Worked example: defect formation energy, maximum shift of a host atom and density of states near the Fermi level of nitrogen interstitials

We start from 10 nitrogen interstitials. For each of them the table gives the defect formation energy, maximum shift of a host atom and density of states near the Fermi level, calculated at the PBE level with VASP 6.6.1.

| crystal | crystal structure | defect | defect formation energy (eV) | max. shift of a host atom (Å) | DOS within 0.4 eV of the Fermi level (states/eV per atom) |
|---|---|---|---|---|---|
| Ga4P3N | P-43m | N interstitial, cell of 33 atoms | 1.76 | 0.68 | 0.10 |
| ZrHfN2 | P-6m2 | N interstitial, cell of 37 atoms | 2.99 | 0.66 | 0.24 |
| ScTi3N4 | Pm-3m | N interstitial, cell of 33 atoms | 3.58 | 0.65 | 0.35 |
| SrIr2 | cubic Laves | N interstitial, cell of 25 atoms | 0.30 | 0.33 | 0.82 |
| ZnAg3 | Cmmm | N interstitial, cell of 33 atoms | 2.15 | 0.23 | 0.27 |
| ZnAl6 | R-3m | N interstitial, cell of 29 atoms | -0.83 | 0.15 | 0.36 |
| Al5Ga2 | R-3m | N interstitial, cell of 29 atoms | -0.98 | 0.15 | 0.37 |
| Cu2Ir | CdI2 type | N interstitial, −1.5% biaxial strain in the (0001) plane, cell of 28 atoms | 2.33 | 0.14 | 0.62 |
| In | I4/mmm | N interstitial, cell of 28 atoms | 1.28 | 0.12 | 0.46 |
| Ta5Si3 | P6_3/mcm | N interstitial, cell of 33 atoms | -3.26 | 0.07 | 0.48 |

In most cases, the crystal with the higher density of states near the Fermi level has the smaller maximum shift of a host atom. A counterexample is found in the N interstitial in SrIr2 and the N interstitial in In: 0.82 states/eV per atom against 0.46 states/eV per atom in density of states near the Fermi level, so the N interstitial in SrIr2 has the higher density of states near the Fermi level, but 0.33 Å against 0.12 Å in maximum shift of a host atom, so its maximum shift of a host atom is larger. No crystal in the table exceeds the N interstitial in Ga4P3N in maximum shift of a host atom (0.68 Å), and none falls below the N interstitial in Ta5Si3 (0.07 Å). These are neutral defects. The energies assume that atoms are exchanged with the pure elements.